The table lists density and volume per atom for 8 crystals that contain iodine, calculated at the PBE level with VASP 6.6.1. The column of mean atomic mass follows directly from each formula.

```json
[
  {"crystal": "NaI (zinc blende)", "density (g/cm³)": 2.7, "volume per atom (Å³)": 46.0, "mean atomic mass (u)": 75},
  {"crystal": "KI (Imm2)", "density (g/cm³)": 3.0, "volume per atom (Å³)": 46.3, "mean atomic mass (u)": 83},
  {"crystal": "NaI (Imm2)", "density (g/cm³)": 3.6, "volume per atom (Å³)": 34.6, "mean atomic mass (u)": 75},
  {"crystal": "B2SbI3 (P-4m2)", "density (g/cm³)": 4.6, "volume per atom (Å³)": 31.4, "mean atomic mass (u)": 87},
  {"crystal": "AgSn2SeI3 (P4mm)", "density (g/cm³)": 4.8, "volume per atom (Å³)": 39.4, "mean atomic mass (u)": 115},
  {"crystal": "B2SbI3 (P-6m2)", "density (g/cm³)": 4.9, "volume per atom (Å³)": 29.3, "mean atomic mass (u)": 87},
  {"crystal": "KNbI2 (P4/mmm)", "density (g/cm³)": 5.7, "volume per atom (Å³)": 27.9, "mean atomic mass (u)": 96},
  {"crystal": "SmZn3I2 (R-3m)", "density (g/cm³)": 6.3, "volume per atom (Å³)": 26.3, "mean atomic mass (u)": 100}
]
```

The density ranges from 2.7 g/cm³ for NaI (zinc blende) to 6.3 g/cm³ for SmZn3I2. Where the density is higher, the volume per atom is usually smaller. Counter to this, the volume per atom of KI (46.3 Å³) is larger than that of NaI (zinc blende) (46.0 Å³), although KI has the higher density (3.0 g/cm³ against 2.7 g/cm³). KI has more volume per atom than NaI (zinc blende), yet a higher density. The reason is its mean atomic mass of 83 u, compared with 75 u. With PBE, volumes usually come out slightly large and densities slightly low compared with measurement.